For 8 films with (11-20) faces, the mean nearest-neighbour distance and surface energy were calculated with PET-MAD-S 1.6 using UPET 0.3.1. The results are collected in the following table.

<table>
<tr><th>crystal</th><th>crystal structure</th><th>film</th><th>mean nearest-neighbour distance (Å)</th><th>surface energy (J/m²)</th></tr>
<tr><td>Sb(11-20)</td><td>R-3m</td><td>10.9 Å</td><td>2.827</td><td>0.63</td></tr>
<tr><td>Na2Li2TeSe(11-20)</td><td>R3m</td><td>4.7 Å</td><td>2.673</td><td>0.26</td></tr>
<tr><td>Cd2AsCl(11-20)</td><td>P3m1</td><td>8.9 Å</td><td>2.557</td><td>0.20</td></tr>
<tr><td>NbInSi2(11-20)</td><td>R3m</td><td>6.9 Å</td><td>2.540</td><td>1.01</td></tr>
<tr><td>GaInP2(11-20)</td><td>P3m1</td><td>8.0 Å</td><td>2.382</td><td>0.64</td></tr>
<tr><td>GaAgBrN(11-20)</td><td>R3m</td><td>8.3 Å</td><td>2.081</td><td>0.37</td></tr>
<tr><td>ScAlN2(11-20)</td><td>P3m1</td><td>10.0 Å</td><td>1.903</td><td>1.56</td></tr>
<tr><td>AlBPN(11-20)</td><td>R3m</td><td>7.9 Å</td><td>1.713</td><td>1.55</td></tr>
</table>

There is a general tendency for the mean nearest-neighbour distance to be smaller in crystals whose surface energy is higher. Sb(11-20) and Cd2AsCl(11-20) run against this tendency. Sb(11-20) has the higher surface energy of the two (0.63 J/m² against 0.20 J/m²), yet its mean nearest-neighbour distance is larger (2.827 Å against 2.557 Å).